For 14 crystals that contain aluminium I calculated the bulk modulus, effective electron mass, Debye temperature and density with LDA, using the unnamed plane-wave code, and the following table sets out the results.

```
crystal     structure  bulk modulus (GPa)  electron mass (mₑ)  elastic Debye temperature (K)  density (g/cm³)
YSc2AlO6           R3                 196               1.608                            641            4.528
Al2AsP           P3m1                  82               0.321                            449            3.139
NbAlSiGeO8      I-4m2                 238               1.543                            606            4.872
AlGaIn2O6       P-6m2                 207               0.248                            556            6.428
ScAlGa2Se6         R3                  79               0.319                            270            5.388
ScAlGa2O6          Cm                 174               0.379                            595            4.886
ScAl2GaO6          R3                 230               0.493                            765            4.732
Al2AsP            R3m                  82               0.311                            450            3.139
ScAlGa2S6          R3                  98               0.462                            395            3.719
ScAlO3            R-3                 223               2.497                            790            4.098
YScAl2O6           R3                 198               0.773                            694            4.606
ScAlO3       P6_3/mmc                 220               1.297                            809            3.974
Sc2AlInN4        Pmmm                 223               0.257                            783            5.644
AlGa2InO6          R3                 218               0.273                            615            6.420
```

At one end of the range in bulk modulus stands NbAlSiGeO8 with 238 GPa, at the other ScAlGa2Se6 with 79 GPa. Where the bulk modulus is higher, the Debye temperature is mostly higher as well. I would point to NbAlSiGeO8 and ScAlO3 (P6_3/mmc) as a case that goes against this. Although NbAlSiGeO8 has the higher bulk modulus (238 GPa, compared with 220 GPa), its Debye temperature (606 K) is lower than that of ScAlO3 (P6_3/mmc) (809 K). Likewise, AlGaIn2O6 has a higher bulk modulus than YSc2AlO6, at 207 GPa compared with 196 GPa, while its Debye temperature, 556 K, is lower than that of YSc2AlO6, which is 641 K. The 9 crystals that contain oxygen have a mean bulk modulus of 212 GPa, the others one of 113 GPa.